We report calculated maximum shift of a host atom, defect formation energy, maximum atomic spin moment and density of states near the Fermi level for 7 oxygen interstitials. Calculations used PBEsol in the unnamed code.

```
crystal    crystal structure                            defect  max. shift of a host atom (Å)  defect formation energy (eV)  max. spin moment of an atom (μB)  DOS within 0.4 eV of the Fermi level (states/eV per atom)
La2CoCuO6                R-3  O interstitial, cell of 41 atoms                           0.63                          1.70                             0.926                                                      0.532
Cr2CuS4               spinel  O interstitial, cell of 29 atoms                           0.51                         -0.10                             2.430                                                      0.381
NbV3O8                  Cmmm  O interstitial, cell of 25 atoms                           0.45                          0.67                             0.950                                                      0.397
MnCuSb                 I-4m2  O interstitial, cell of 25 atoms                           0.44                         -0.27                             3.685                                                      0.434
Co9Ge4B2               I-42m  O interstitial, cell of 31 atoms                           0.38                          0.64                             0.401                                                      0.900
FeNiB2                 I-4m2  O interstitial, cell of 33 atoms                           0.31                          2.21                             1.144                                                      0.542
CeAs               rock salt  O interstitial, cell of 33 atoms                           0.29                         -3.39                             0.477                                                      3.861
```

The data show a general trend of density of states near the Fermi level falling with increasing maximum atomic spin moment. The O interstitial in MnCuSb deviates from this trend: its maximum atomic spin moment (3.685 μB) exceeds that of the O interstitial in Cr2CuS4 (2.430 μB), yet its density of states near the Fermi level (0.434 states/eV per atom) is higher than that of the O interstitial in Cr2CuS4 (0.381 states/eV per atom). All defects are neutral, and their energies refer to exchange of atoms with the pure elements.